# Ionisation energy, surface energy and band gap of films with (100) faces that contain oxygen

Here we look at 8 films with (100) faces that contain oxygen. Their ionisation energy, surface energy and band gap, given in the table, come from calculations with r2SCAN carried out in the unnamed code.

```
crystal,crystal structure,film,ionisation energy (eV),surface energy (J/m²),band gap (eV)
Sr3SiO(100),Pnma,10.6 Å,1.9,0.644,0.29
CsRbO2(100),Imm2,10.5 Å,2.1,0.425,1.40
ThAgPO(100),P4/nmm,7.9 Å,3.3,1.455,0.30
Lu4S5O(100),C2,9.8 Å,5.8,0.711,2.91
Sr2ZrTiO6(100),I4/m,8.4 Å,6.3,1.231,3.36
TaVO5(100),Pmn2_1,5.6 Å,6.7,0.645,1.91
HgSO4(100),Pmn2_1,13.1 Å,7.8,0.391,1.95
SiGeO4(100),P2_1,4.3 Å,8.7,0.564,5.12
```

As a rule, though not without exceptions, a larger band gap goes together with a higher ionisation energy in this table. A case that runs against it is Lu4S5O(100), whose band gap of 2.91 eV exceeds the 1.91 eV of TaVO5(100), while its ionisation energy of 5.8 eV is lower than the value for TaVO5(100), 6.7 eV. Of all the crystals in the table, SiGeO4(100) has the largest band gap, 5.12 eV, and Sr3SiO(100) the smallest, 0.29 eV.